Sheets that contain germanium: calculated mean nearest-neighbour distance and band gap

We calculated the mean nearest-neighbour distance and band gap of 9 sheets that contain germanium with PBE+D3(BJ), using GPAW 26.7.0, and the results are collected in the following table.

```
crystal             form  mean nearest-neighbour distance (Å)  band gap (eV)
CdGeI6          4 layers                               2.8113            0.0
Ge2P2Te     single layer                               2.4302            0.0
GeSnSb4Te8      2 layers                               2.9692            0.0
GeSnSe2S2       3 layers                               2.5245            0.2
CrGeTe3     single layer                               2.5930            0.2
GePbAs2     single layer                               2.5722            0.7
SiGe2P3         2 layers                               2.3190            0.9
GeP         single layer                               2.3551            1.7
GeAsSe      single layer                               2.4107            1.9
```

For most of the crystals, a larger mean nearest-neighbour distance goes together with a smaller band gap. One departure from the trend involves CrGeTe3 and Ge2P2Te: CrGeTe3 has the larger mean nearest-neighbour distance of the two (2.5930 Å versus 2.4302 Å) but the larger band gap (0.2 eV versus 0.0 eV). The mean nearest-neighbour distance ranges from 2.3190 Å for SiGe2P3 to 2.9692 Å for GeSnSb4Te8.